Volume per atom, longitudinal speed of sound and transverse speed of sound in crystals of space group Immm, computed values

Using MACE 0.3.16 with MACE-MPA-0, volume per atom, longitudinal speed of sound and transverse speed of sound were calculated for 14 crystals of space group Immm. The table gives the results.

| crystal | volume per atom (Å³) | longitudinal speed of sound (km/s) | transverse speed of sound (km/s) |
|---|---|---|---|
| Ca2MgSe3 | 24.800 | 5.0 | 2.9 |
| CaS2 | 23.728 | 5.3 | 2.6 |
| Hf2SeN2 | 17.611 | 4.5 | 2.4 |
| CoNi2Ge6 | 15.721 | 4.9 | 2.3 |
| Th2ZnN3 | 14.909 | 4.8 | 2.6 |
| Sr3Ni2O5 | 14.501 | 5.2 | 3.0 |
| ZrIn2N3 | 13.224 | 5.1 | 2.4 |
| Co2Ni3Si10 | 13.190 | 7.5 | 3.6 |
| MnFeNi5Pt | 11.985 | 5.7 | 3.1 |
| GaIn2N3 | 11.938 | 6.2 | 3.5 |
| Hf3CN2 | 11.854 | 6.3 | 3.7 |
| Ir3RuO8 | 11.055 | 6.0 | 2.9 |
| Ti2MoN3 | 9.692 | 8.1 | 4.1 |
| ZrVB4 | 9.157 | 9.6 | 6.1 |

Crystals with a higher longitudinal speed of sound mostly have a smaller volume per atom, though not in every case. CaS2 and Th2ZnN3 go against this: CaS2 has the higher longitudinal speed of sound (5.3 km/s against 4.8 km/s), yet its volume per atom is larger, 23.728 Å³ against 14.909 Å³. Between ZrVB4 (9.157 Å³) and Ca2MgSe3 (24.800 Å³) lies the whole spread of volume per atom in this table. Similar longitudinal speed of sound, different volume per atom: Ca2MgSe3 has 5.0 km/s and 24.800 Å³, ZrIn2N3 has 5.1 km/s and 13.224 Å³.